**Defect formation energy, maximum shift of a host atom and outward shift of the neighbours of point defects in crystals that contain tellurium**

The table below lists defect formation energy, maximum shift of a host atom and outward shift of the neighbours for 12 point defects in crystals that contain tellurium, calculated with PBE+D3(BJ) in GPAW.

```
crystal      crystal structure                                              defect  defect formation energy (eV)  max. shift of a host atom (Å)  mean outward shift of neighbours (Å)
TaNbTe4                  P-6m2         Te vacancy (next to 3 Ta), cell of 23 atoms                          2.80                          0.269                                  −0.2
Ga2TeSe                  P-6m2                        Se vacancy, cell of 31 atoms                          3.08                          0.439                                  −0.1
GaTe                      C2/m          Ga vacancy (site 1 of 3), cell of 35 atoms                          1.70                          0.825                                  −0.5
GaInTeSe                  P3m1  Se-on-Te antisite (next to 3 Ga), cell of 32 atoms                         −0.42                          0.066                                  −0.1
HfTiTe4                  P-3m1         Te vacancy (next to 3 Hf), cell of 23 atoms                          3.27                          0.084                                   0.0
GaTlGe2Te2                 R3m         Te vacancy (next to 3 Tl), cell of 23 atoms                          0.86                          1.191                                  −0.2
TiTeS                     P3m1                 Te-on-Ti antisite, cell of 27 atoms                          4.30                          0.198                                   0.2
Mo4TeSeS6                   Cm          Mo vacancy (site 4 of 4), cell of 23 atoms                          4.89                          0.557                                   0.0
Bi6TeSe5                  P3m1          Se vacancy (site 2 of 5), cell of 35 atoms                          1.91                          0.250                                  −0.2
Mo2TeSeS2                 P3m1          Mo vacancy (next to 6 S), cell of 23 atoms                          6.57                          0.064                                   0.0
WMoTe2Se2                 P3m1                         W vacancy, cell of 23 atoms                          3.32                          0.339                                   0.0
GaIn3Te2Se2               P3m1          In vacancy (site 3 of 3), cell of 31 atoms                          1.87                          1.331                                  −0.8
```

- In most pairs of crystals, the one with the larger outward shift of the neighbours also has the higher defect formation energy.
- Compare the Se-on-Te antisite in GaInTeSe and the In vacancy in GaIn3Te2Se2: the Se-on-Te antisite in GaInTeSe has the larger outward shift of the neighbours (−0.1 Å, −0.8 Å), yet its defect formation energy of −0.42 eV is lower than that of the In vacancy in GaIn3Te2Se2, 1.87 eV.
- The Te-on-Ti antisite in TiTeS and the Mo vacancy in Mo2TeSeS2 also break the tendency. The Te-on-Ti antisite in TiTeS has the larger outward shift of the neighbours of the two, 0.2 Å against 0.0 Å, but its defect formation energy of 4.30 eV is lower than the 6.57 eV of the Mo vacancy in Mo2TeSeS2.
- At the top of the defect formation energy range is the Mo vacancy in Mo2TeSeS2 with 6.57 eV. At the bottom is the Se-on-Te antisite in GaInTeSe with −0.42 eV.

The defects are neutral. Their energies are for atoms exchanged with the pure elements.